The table below gives the maximum shift of a host atom, outward shift of the neighbours and defect formation energy of 10 point defects in crystals that contain barium, as calculated with PBEsol in VASP.

| crystal | crystal structure | defect | max. shift of a host atom (Å) | mean outward shift of neighbours (Å) | defect formation energy (eV) |
|---|---|---|---|---|---|
| BaSrPt2As2 | P-3m1 | Pt vacancy, cell of 23 atoms | 0.05 | 0.046 | 1.110 |
| BaInAuAs2 | P3m1 | Ba vacancy, cell of 29 atoms | 0.08 | −0.012 | 3.020 |
| Ba2CuHgO4 | P4/mmm | Cu vacancy, cell of 31 atoms | 0.13 | 0.135 | 1.413 |
| BaZrO3 | cubic perovskite | Zr vacancy, cell of 39 atoms | 0.14 | 0.086 | 16.396 |
| Ba2TiO4 | I4/mmm | O vacancy (next to 2 Ti), cell of 34 atoms | 0.14 | 0.142 | 5.497 |
| Ba2ZrSnO6 | P4/mmm | O vacancy (next to 2 Zr), cell of 29 atoms | 0.16 | 0.057 | 6.524 |
| BaSrTiO4 | I4mm | O vacancy (site 1 of 3), cell of 34 atoms | 0.19 | 0.192 | 5.308 |
| Ba2SrHf3O9 | Cmmm | Ba vacancy, cell of 29 atoms | 0.20 | 0.108 | 8.760 |
| Ba3HfTi2O9 | Cm | O vacancy (site 1 of 6), cell of 29 atoms | 0.22 | 0.190 | 5.608 |
| Ba2LaCu3O6 | P4/mmm | Ba vacancy, cell of 23 atoms | 0.29 | 0.012 | 6.971 |

Where the defect formation energy is higher, the maximum shift of a host atom is mostly larger too. An exception is seen with the Zr vacancy in BaZrO3 and the O vacancy in Ba3HfTi2O9: the Zr vacancy in BaZrO3 has the higher defect formation energy (16.396 eV against 5.608 eV), yet its maximum shift of a host atom (0.14 Å) is smaller than that of the O vacancy in Ba3HfTi2O9 (0.22 Å).

The defect energies are for neutral defects, with atoms exchanged with the pure elements.